# Computed minimum direct gap and surface energy, films that contain strontium

This table gives calculated minimum direct gap and surface energy of 11 films that contain strontium. The calculations were done with r2SCAN in VASP.

| crystal | crystal structure | film | minimum direct gap (eV) | surface energy (J/m²) |
|---|---|---|---|---|
| SrSe(110) | rock salt | 11.0 Å | 2.127 | 0.83 |
| SrBiClO2(100) | Cmcm | 8.5 Å | 2.038 | 1.02 |
| SrHfO3(100) | Pnma | 11.6 Å | 4.203 | 1.49 |
| Sr2ZrTiO6(100) | I4/m | 8.4 Å | 3.374 | 1.25 |
| Sr4CoCuN4(100) | C2/m | 6.2 Å | 0.212 | 0.71 |
| Sr3CrN3(0001) | P6_3/m | 5.2 Å | 0.530 | 0.70 |
| SrZn2N2(11-20) | P-3m1 | 7.1 Å | 0.633 | 1.19 |
| SrAgSF(100) | P4/nmm | 8.1 Å | 1.268 | 0.82 |
| Sr2HfSiO6(110) | Fm-3m | 5.5 Å | 1.994 | 2.45 |
| SrZn2P2(11-20) | P-3m1 | 6.1 Å | 1.162 | 0.78 |
| SrHfSb2(11-20) | R-3m | 8.4 Å | 0.364 | 0.77 |

Minimum direct gap and surface energy mostly change together, with larger minimum direct gaps going along with higher surface energies. Compare SrSe(110) and SrZn2N2(11-20). With 2.127 eV, the minimum direct gap of SrSe(110) is larger than the 0.633 eV of SrZn2N2(11-20), yet its surface energy, 0.83 J/m², is lower than 1.19 J/m².